Crystals of the Cu3Au type: lattice parameter a, minimum optical phonon frequency, maximum zone-centre phonon frequency without LO shift and density

The table lists the lattice parameter a, minimum optical phonon frequency, maximum zone-centre phonon frequency without LO shift and density of 9 crystals of the Cu3Au type, as calculated with PET-OMat-S in UPET.

| crystal | a (Å) | min. optical phonon at Γ (cm⁻¹) | max. phonon at Γ, no LO shift (cm⁻¹) | density (g/cm³) |
|---|---|---|---|---|
| Ti3In | 4.1665 | 152.71 | 236.41 | 5.933 |
| Zr3Ag | 4.4106 | 104.65 | 185.01 | 7.384 |
| Ni3P | 3.4855 | 137.74 | 308.23 | 8.120 |
| Cu3Pd | 3.7100 | 145.27 | 233.17 | 9.659 |
| LuPd3 | 4.0761 | 106.61 | 167.90 | 12.118 |
| Cu3Pt | 3.7172 | 139.22 | 225.36 | 12.473 |
| TaRh3 | 3.8927 | 124.34 | 218.55 | 13.785 |
| VPt3 | 3.9169 | 104.59 | 174.43 | 17.579 |
| Pt3Rh | 3.9333 | 117.51 | 194.38 | 18.779 |

Among the crystals listed, Ti3In has the highest minimum optical phonon frequency, at 152.71 cm⁻¹, and VPt3 the lowest, at 104.59 cm⁻¹. As a rule, crystals whose minimum optical phonon frequency is higher also have a higher maximum zone-centre phonon frequency without LO shift. One departure is seen for Cu3Pd, whose minimum optical phonon frequency of 145.27 cm⁻¹ is higher than the 137.74 cm⁻¹ of Ni3P, while its maximum zone-centre phonon frequency without LO shift of 233.17 cm⁻¹ is lower than the 308.23 cm⁻¹ of Ni3P. Nearly equal minimum optical phonon frequency (137.74 cm⁻¹ for Ni3P, 139.22 cm⁻¹ for Cu3Pt) does not imply similar maximum zone-centre phonon frequency without LO shift here, as the values of 308.23 cm⁻¹ and 225.36 cm⁻¹ show.